**Table of lattice parameter a and band gap for crystals of space group R-3m that contain gallium**

Here are calculated lattice parameter a and band gap for 7 crystals of space group R-3m that contain gallium. The calculations were done with LDA in the unnamed code. The mean atomic mass column comes from the chemical formula alone.

```
crystal,mean atomic mass (u),a (Å),band gap (eV)
Y2ScGaN4,43.6,3.26,0.45
Al7Ga,32.3,2.81,0.00
MgAl14Ga,29.5,2.76,0.00
GaBi,139.4,3.40,0.00
GaS,50.9,3.55,1.40
GaCuO2,41.3,2.94,1.18
Sc3Ga2N5,34.4,3.09,0.82
```

The largest lattice parameter a in the table belongs to GaS (3.55 Å), the smallest to MgAl14Ga (2.76 Å). As a rule, the larger the lattice parameter a, the higher the mean atomic mass, although the trend is not strict. One case against the trend: for GaS the lattice parameter a is 3.55 Å and the mean atomic mass is 50.9 u, for GaBi the lattice parameter a is 3.40 Å and the mean atomic mass is 139.4 u. The larger lattice parameter a here comes with the lower mean atomic mass.